The band gaps of 8 crystals that contain oxygen were calculated with the unnamed code at the HSEsol level and are collected in the table. The crystal structures had been relaxed beforehand with PBE+D3(BJ). The mean atomic mass column is derived from the formula and is not a result of the runs.

```
crystal	band gap (eV)	mean atomic mass (u)
CrMoO6 (Pm)	3.28	30.49
CrMoSO5 (Pm)	2.16	32.50
LiNb2O5 (Pmmn)	0.00	34.09
HfWSi2O8 (C2/m)	0.00	45.54
Mg2HgGeO4 (R3m)	0.00	48.23
Mg3Sn5O8 (P4mm)	1.55	49.65
In2O3 (Fdd2)	1.88	55.53
PbO (Pbcm)	2.88	111.60
```

The band gap and the mean atomic mass do not appear to be related here in any clear way.